Density, transverse speed of sound and mean nearest-neighbour distance of crystals that contain oxygen

The table below lists the density, transverse speed of sound and mean nearest-neighbour distance of 8 crystals that contain oxygen. All values were calculated with SevenNet-0 in SevenNet.

| crystal | density (g/cm³) | transverse speed of sound (km/s) | mean nearest-neighbour distance (Å) |
|---|---|---|---|
| RbTa2O5 (Cmmm) | 8.3 | 3.194 | 2.1247 |
| ZrNbPb2O6 (P4/mmm) | 8.0 | 2.701 | 2.2291 |
| TaNbO4 (Pmn2_1) | 7.7 | 2.963 | 2.0037 |
| Ba2ZrPbO6 (P4/mmm) | 7.0 | 3.149 | 2.3139 |
| LaYNb2O8 (C2) | 5.5 | 2.605 | 1.9877 |
| ZrCoO3 (R3c) | 5.5 | 3.019 | 2.0700 |
| SrGe2O5 (P-1) | 5.2 | 2.897 | 1.8853 |
| Mg2TiGeO6 (R3) | 4.3 | 4.208 | 1.9525 |

The transverse speed of sound ranges from 2.605 km/s for LaYNb2O8 to 4.208 km/s for Mg2TiGeO6. The mean nearest-neighbour distance and the transverse speed of sound appear to vary independently of each other within this set.